For 8 films that contain magnesium, the band gap and mean nearest-neighbour distance were calculated with r2SCAN in GPAW. The values are given below.

```
crystal         crystal structure    film  band gap (eV)  mean nearest-neighbour distance (Å)
Mg2Si(111)           antifluorite  14.6 Å            0.7                                 2.72
SrMgSe2(110)               P4/mmm  11.8 Å            1.8                                 2.81
LiMgAs(110)          half-Heusler   8.8 Å            2.0                                 2.61
MgCdHgTe3(010)               Imm2   4.6 Å            2.0                                 2.75
MgC2(001)                  I4/mmm  16.9 Å            2.3                                 1.57
MgSe(001)               rock salt   8.2 Å            2.5                                 2.68
MgS(001)                rock salt   7.8 Å            3.5                                 2.55
MgO(001)                rock salt   6.3 Å            4.2                                 2.10
```

- The band gap and the mean nearest-neighbour distance tend to move in opposite directions.
- MgS(001) and MgC2(001) run against this. MgS(001) has the larger band gap (3.5 eV against 2.3 eV), but its mean nearest-neighbour distance, 2.55 Å, is larger than the 1.57 Å of MgC2(001).
- MgO(001) has the largest band gap (4.2 eV) and Mg2Si(111) the smallest band gap (0.7 eV).